### Computed maximum shift of a host atom, defect formation energy and outward shift of the neighbours in hafnium vacancies

The table lists 13 hafnium vacancies with their maximum shift of a host atom, defect formation energy and outward shift of the neighbours, all calculated with r2SCAN in the unnamed code.

```
crystal     crystal structure                                              defect  max. shift of a host atom (Å)  defect formation energy (eV)  mean outward shift of neighbours (Å)
Hf2Te3S3                    –   Hf vacancy (7-fold site), sheet, cell of 31 atoms                          1.072                          5.08                                  -0.2
HfSi                     Pnma                        Hf vacancy, cell of 31 atoms                          0.103                          3.67                                  -0.1
Hf3Ge2                 P4/mbm          Hf vacancy (6-fold site), cell of 29 atoms                          0.121                          3.38                                  -0.1
ZrHf3                    Pmm2          Hf vacancy (site 3 of 3), cell of 31 atoms                          0.055                          2.47                                   0.0
Hf2AlPt2Sb              I-42d                        Hf vacancy, cell of 23 atoms                          0.135                          4.49                                   0.0
Zr2HfTiO8                 I-4                        Hf vacancy, cell of 47 atoms                          0.244                         17.23                                   0.0
Hf3Ti3C2N4                 Cm  Hf vacancy (next to 3 C and 3 N), cell of 35 atoms                          0.154                          4.65                                   0.1
Hf2TaNbC4                C2/m          Hf vacancy (site 3 of 3), cell of 31 atoms                          0.086                          6.47                                   0.1
HfNbCN                    R3m                        Hf vacancy, cell of 27 atoms                          0.178                          3.83                                   0.1
Hf3InN4                 Pm-3m                        Hf vacancy, cell of 63 atoms                          0.143                          0.84                                   0.1
Hf3CN2                   Immm          Hf vacancy (site 1 of 2), cell of 29 atoms                          0.129                          3.45                                   0.1
Hf2CO                    R-3m                        Hf vacancy, cell of 27 atoms                          0.189                          1.81                                   0.1
ZrHfC2                   R-3m                        Hf vacancy, cell of 27 atoms                          0.134                          9.78                                   0.1
```

The maximum shift of a host atom is largest for the Hf vacancy in Hf2Te3S3 (1.072 Å) and smallest for the Hf vacancy in ZrHf3 (0.055 Å). Knowing the maximum shift of a host atom of a crystal in this set says little about its defect formation energy. The energies listed are for neutral defects, where atoms are exchanged with the pure elements.